**Surface energy and minimum direct gap across films with (010) faces**

This table holds surface energy and minimum direct gap for 10 films with (010) faces, all calculated in GPAW 26.7.0 at the r2SCAN level.

| crystal | crystal structure | film | surface energy (J/m²) | minimum direct gap (eV) |
|---|---|---|---|---|
| BaSnS2(010) | P2_1/c | 6.0 Å | 0.2 | 2.472 |
| Cd5Se2S3(010) | Cm | 6.3 Å | 0.4 | 1.999 |
| Cu2SnS3(010) | Cc | 11.6 Å | 0.5 | 0.304 |
| AlGaInAs3(010) | Imm2 | 10.3 Å | 0.7 | 1.411 |
| GaAlAs2(010) | Cm | 6.0 Å | 0.8 | 1.316 |
| HfTiS4(010) | Pc | 18.6 Å | 0.9 | 1.006 |
| ScInN2(010) | Pmc2_1 | 18.3 Å | 1.4 | 1.946 |
| B3SbAs2(010) | Imm2 | 20.9 Å | 1.6 | 1.285 |
| OsP2(010) | Pnnm | 11.8 Å | 2.0 | 0.769 |
| HfSnO4(010) | Pnc2 | 9.8 Å | 2.1 | 2.967 |

At the top of the minimum direct gap range is HfSnO4(010) with 2.967 eV. At the bottom is Cu2SnS3(010) with 0.304 eV. In this set, minimum direct gap does not follow surface energy in any clear way.